For this part of the work we calculated the maximum atomic spin moments of 11 crystals of space group P2/m, using PBEsol as implemented in VASP 6.6.1, and the results are collected in the table below. The mean atomic mass depends only on the formula, so it is not an outcome of the calculations.

```
crystal       mean atomic mass (u)  max. spin moment of an atom (μB)
NbVAs2Cl2                       61                              1.54
MgCo3O4                         33                              2.38
Fe3Ni4Pd3Pt2                    93                              3.08
TiCrN2                          32                              2.21
Co4NiCu2Ru                      65                              1.67
CoAu3Sn4                       141                              0.29
MnNi3O4                         37                              4.03
MgCoPt2O4                       67                              0.10
HfV7N8                          40                              0.51
Al4Co3Ni2Ru3                    59                              0.75
CrCoSn2                         87                              2.54
```

The largest maximum atomic spin moment in the table belongs to MnNi3O4 (4.03 μB), and the smallest to MgCoPt2O4 (0.10 μB). The mean atomic mass and the maximum atomic spin moment do not appear to be connected in any clear way for these crystals.